## Calculated surface energy and mean nearest-neighbour distance for films that contain titanium

For 14 films that contain titanium, the table gives the surface energy and mean nearest-neighbour distance as calculated with MACE-MPA-0 using MACE 0.3.16.

```
crystal        crystal structure    film  surface energy (J/m²)  mean nearest-neighbour distance (Å)
TiSiO4(010)                 Cmmm  12.7 Å                  0.678                                1.813
HfTiO4(010)               P2_1/m   3.6 Å                  0.417                                1.875
TiVC2(10-10)                R-3m   5.2 Å                  3.487                                1.952
TiV2C2(11-20)               R-3m   7.3 Å                  2.907                                2.001
TiNbN2(001)             I4_1/amd  10.7 Å                  1.076                                2.101
Ti2CN(110)                P4/mmm   4.3 Å                  2.094                                2.102
TiPdSi2(010)              Pmc2_1   4.8 Å                  1.357                                2.432
TiCo2Sn(110)             Heusler   8.5 Å                  1.590                                2.505
TiSi2(010)                  Fddd  10.2 Å                  2.002                                2.535
TiGe2(100)                  Fddd   3.8 Å                  1.359                                2.588
TiCu(11-20)              WC type   6.6 Å                  1.502                                2.610
TiZn(110)              CsCl type  11.0 Å                  1.716                                2.693
TiAl2(100)                  Cmmm   9.8 Å                  1.690                                2.733
Ti2Zn(110)                I4/mmm  10.6 Å                  1.562                                2.756
```

- TiVC2(10-10) has the highest surface energy in the table (3.487 J/m²). The lowest belongs to HfTiO4(010) (0.417 J/m²).
- Sorting the table by mean nearest-neighbour distance leaves the surface energy without a clear pattern.
- The 3 crystals that contain carbon have a mean surface energy of 2.829 J/m². The others average 1.359 J/m².